**Calculated density of states near the Fermi level, density and volume per atom across crystals of two elements**

We compute the density of states near the Fermi level, density and volume per atom of 15 crystals of two elements with rVV10, using VASP, and collect the results in the table. We derive the mean atomic mass from the formula, not from the calculations.

| crystal | structure | DOS within 0.2 eV of the Fermi level (states/eV per atom) | density (g/cm³) | volume per atom (Å³) | mean atomic mass (u) |
|---|---|---|---|---|---|
| Cr3Pt | Pm-3n | 1.6 | 11.26 | 12.94 | 88 |
| V3Pb | Pm-3n | 1.5 | 9.27 | 16.12 | 90 |
| PtSi | zinc blende | 0.4 | 9.02 | 20.55 | 112 |
| WTe2 | CdI2 type | 0.4 | 9.01 | 26.98 | 146 |
| ReTe2 | P6_3/mmc | 0.9 | 8.88 | 27.51 | 147 |
| V3Ge | Pm-3n | 1.6 | 6.80 | 13.76 | 56 |
| FeTe | P4/nmm | 0.7 | 6.79 | 22.42 | 92 |
| MgPd | CsCl type | 0.4 | 6.63 | 16.37 | 65 |
| AlCo | CsCl type | 0.4 | 6.10 | 11.69 | 43 |
| MgAg | CsCl type | 0.3 | 5.90 | 18.61 | 66 |
| In2Se3 | P-3m1 | 0.3 | 5.72 | 27.11 | 93 |
| NbSi2 | Cmcm | 0.4 | 5.31 | 15.53 | 50 |
| CoSi2 | fluorite | 0.4 | 4.88 | 13.04 | 38 |
| Al2Ni | P2_1/m | 0.5 | 4.54 | 13.72 | 38 |
| VS2 | P6_3mc | 0.6 | 3.58 | 17.81 | 38 |

- A higher density tends to go with a higher mean atomic mass in this set.
- An exception is V3Ge, whose density of 6.80 g/cm³ is higher than that of In2Se3 (5.72 g/cm³), while its mean atomic mass, 56 u, is lower than that of In2Se3, 93 u.
- In2Se3 is the less dense of the two although its atoms are heavier. The reason is that they take up more room, with a volume per atom of 27.11 Å³ against 13.76 Å³ for V3Ge.
- Cr3Pt and ReTe2 likewise break the pattern. Cr3Pt shows the higher density, 11.26 g/cm³ compared with 8.88 g/cm³, but its mean atomic mass is lower, at 88 u compared with 147 u for ReTe2.
- The larger volume per atom of ReTe2 explains why it is less dense than Cr3Pt despite its heavier atoms: the volume per atom is 27.51 Å³ for ReTe2 and 12.94 Å³ for Cr3Pt.
- The table places Cr3Pt at the top in density, with 11.26 g/cm³, and VS2 at the bottom, with 3.58 g/cm³.